# Computed maximum shift of a host atom and defect formation energy of fluorine interstitials in crystals that contain germanium

Below are calculated maximum shift of a host atom and defect formation energy for 10 fluorine interstitials in crystals that contain germanium. The calculations used SevenNet-0 and ran in SevenNet.

| crystal | crystal structure | defect | max. shift of a host atom (Å) | defect formation energy (eV) |
|---|---|---|---|---|
| Ge3Sn | P6_3mc | F interstitial, cell of 33 atoms | 0.074 | −2.4 |
| Ge2Sn | P3m1 | F interstitial, cell of 25 atoms | 0.049 | −2.0 |
| Si3Ge | R3m | F interstitial, cell of 29 atoms | 0.553 | −1.9 |
| Si2Ge | P-3m1 | F interstitial, cell of 25 atoms | 0.188 | −1.8 |
| Ge | I4_1/amd | F interstitial, +1% biaxial strain in the (001) plane, cell of 33 atoms | 0.049 | −1.7 |
| ZnGeAsP | R3m | F interstitial, cell of 29 atoms | 0.206 | −1.3 |
| Mg2SiGeO6 | Cm | F interstitial, cell of 31 atoms | 1.184 | 0.1 |
| Ge3N4 | I-43d | F interstitial, cell of 29 atoms | 0.221 | 1.3 |
| ZrHfGe2O8 | I-4 | F interstitial, cell of 25 atoms | 0.644 | 1.5 |
| GeO2 | P4_2/mnm | F interstitial, cell of 25 atoms | 0.700 | 2.7 |

There is a clear trend. A higher defect formation energy tends to come with a larger maximum shift of a host atom. A few crystals may break it. The tendency does not hold for the F interstitial in Ge and the F interstitial in Si3Ge. With −1.7 eV against −1.9 eV, the F interstitial in Ge has the higher defect formation energy, but with 0.049 Å against 0.553 Å, its maximum shift of a host atom is smaller. Likewise, compare the F interstitial in ZrHfGe2O8 with the F interstitial in Mg2SiGeO6. The defect formation energy is 1.5 eV for the F interstitial in ZrHfGe2O8 and 0.1 eV for the F interstitial in Mg2SiGeO6. The maximum shift of a host atom is 0.644 Å for the F interstitial in ZrHfGe2O8 and 1.184 Å for the F interstitial in Mg2SiGeO6. Here the crystal with the higher defect formation energy has the maximum shift of a host atom that is smaller. On average, the maximum shift of a host atom is 0.843 Å for the 3 crystals that contain oxygen, and 0.191 Å for the others. These are neutral defects. The energies count atoms as coming from, or going to, the pure elements.